We ran MACE-MPA-0 calculations in MACE on 14 point defects in crystals that contain niobium, and what you see in the table are the resulting change in volume per atom, substitution energy and distance to the site's neighbours.

```json
[
  {"crystal": "Nb2CS", "crystal structure": "P6_3/mmc", "defect": "O-doped, cell of 32 atoms", "change in volume (%)": -0.19, "substitution energy (eV)": -1.80, "mean distance to neighbours (Å)": 2.21},
  {"crystal": "NbMoCN", "crystal structure": "P3m1", "defect": "W-doped, cell of 36 atoms", "change in volume (%)": -0.57, "substitution energy (eV)": 1.12, "mean distance to neighbours (Å)": 2.22},
  {"crystal": "ZrNbO4", "crystal structure": "P-4m2", "defect": "In-doped, −2.4% biaxial strain in the (001) plane, cell of 24 atoms", "change in volume (%)": 1.46, "substitution energy (eV)": 0.48, "mean distance to neighbours (Å)": 2.29},
  {"crystal": "NbN", "crystal structure": "WC type", "defect": "Lu-doped, cell of 36 atoms", "change in volume (%)": 1.05, "substitution energy (eV)": 0.20, "mean distance to neighbours (Å)": 2.29},
  {"crystal": "SrNb2PbO6", "crystal structure": "P4/mmm", "defect": "P-doped, cell of 30 atoms", "change in volume (%)": 2.93, "substitution energy (eV)": 3.60, "mean distance to neighbours (Å)": 2.31},
  {"crystal": "TaNbCN", "crystal structure": "P3m1", "defect": "P-doped, cell of 36 atoms", "change in volume (%)": 1.84, "substitution energy (eV)": 1.24, "mean distance to neighbours (Å)": 2.36},
  {"crystal": "TaNbN2", "crystal structure": "Imm2", "defect": "S-doped, cell of 32 atoms", "change in volume (%)": 2.64, "substitution energy (eV)": 2.19, "mean distance to neighbours (Å)": 2.36},
  {"crystal": "TiNb2N3", "crystal structure": "Cmcm", "defect": "Bi-doped, cell of 24 atoms", "change in volume (%)": 5.16, "substitution energy (eV)": 7.63, "mean distance to neighbours (Å)": 2.38},
  {"crystal": "NbAlFe2", "crystal structure": "Heusler", "defect": "Ta-doped, cell of 32 atoms", "change in volume (%)": -0.04, "substitution energy (eV)": -0.19, "mean distance to neighbours (Å)": 2.57},
  {"crystal": "TaNb3Al12", "crystal structure": "Pmmm", "defect": "V-doped, cell of 32 atoms", "change in volume (%)": -0.86, "substitution energy (eV)": 0.75, "mean distance to neighbours (Å)": 2.76},
  {"crystal": "Nb", "crystal structure": "bcc", "defect": "Ru-doped, cell of 32 atoms", "change in volume (%)": -1.13, "substitution energy (eV)": -1.13, "mean distance to neighbours (Å)": 2.81},
  {"crystal": "TiNbAl10", "crystal structure": "P312", "defect": "Sn-doped, cell of 36 atoms", "change in volume (%)": 1.59, "substitution energy (eV)": 0.85, "mean distance to neighbours (Å)": 2.89},
  {"crystal": "Nb3Ge", "crystal structure": "Pm-3n", "defect": "Ga-doped, cell of 32 atoms", "change in volume (%)": 0.21, "substitution energy (eV)": 0.43, "mean distance to neighbours (Å)": 2.90},
  {"crystal": "Nb2InC", "crystal structure": "P6_3/mmc", "defect": "Al-doped, cell of 32 atoms", "change in volume (%)": -1.15, "substitution energy (eV)": -0.21, "mean distance to neighbours (Å)": 3.11}
]
```

The change in volume per atom spans from −1.15 % for Al-doped Nb2InC up to 5.16 % for Bi-doped TiNb2N3. Now compare substitution energy with change in volume per atom: crystals with a higher substitution energy mostly have a larger change in volume per atom too. Not every crystal fits, though. W-doped NbMoCN has a substitution energy of 1.12 eV against 0.20 eV for Lu-doped NbN, but its change in volume per atom, at −0.57 %, is smaller than the 1.05 % of Lu-doped NbN.

These are neutral defects. Their energies are given for exchanging atoms with the pure elements.